## Computed electron affinity and ionisation energy across films that contain gold

For 8 films that contain gold, the electron affinity and ionisation energy shown below come from calculations with PBE, run in Quantum ESPRESSO.

| crystal | crystal structure | film | electron affinity (eV) | ionisation energy (eV) |
|---|---|---|---|---|
| Au4N3F3(100) | C2 | 13.4 Å | 5.790 | 5.879 |
| AuPS4(100) | I-4 | 16.4 Å | 5.433 | 5.679 |
| Au2S3(010) | Fdd2 | 10.8 Å | 4.892 | 5.188 |
| AlAuO2(11-20) | P6_3/mmc | 7.3 Å | 4.100 | 4.776 |
| K2Au2GeSe4(010) | – | 10 Å, Se at the surface | 3.648 | 5.101 |
| K6Au6Ge3Se8S4(010) | – | 10 Å, S at the surface | 3.593 | 5.125 |
| Na2Au2TeSe(010) | Amm2 | 9.3 Å | 3.192 | 5.176 |
| LaAuO2(11-20) | R-3m | 7.8 Å | 1.878 | 4.321 |

Looking at electron affinity alone, Au4N3F3(100) leads with 5.790 eV, and LaAuO2(11-20) trails with 1.878 eV. As a rule, ionisation energy and electron affinity rise together in this table. The tendency has exceptions, among them Na2Au2TeSe(010) and AlAuO2(11-20). Although the ionisation energy of Na2Au2TeSe(010) is higher, at 5.176 eV against 4.776 eV, its electron affinity is smaller: 3.192 eV against 4.100 eV.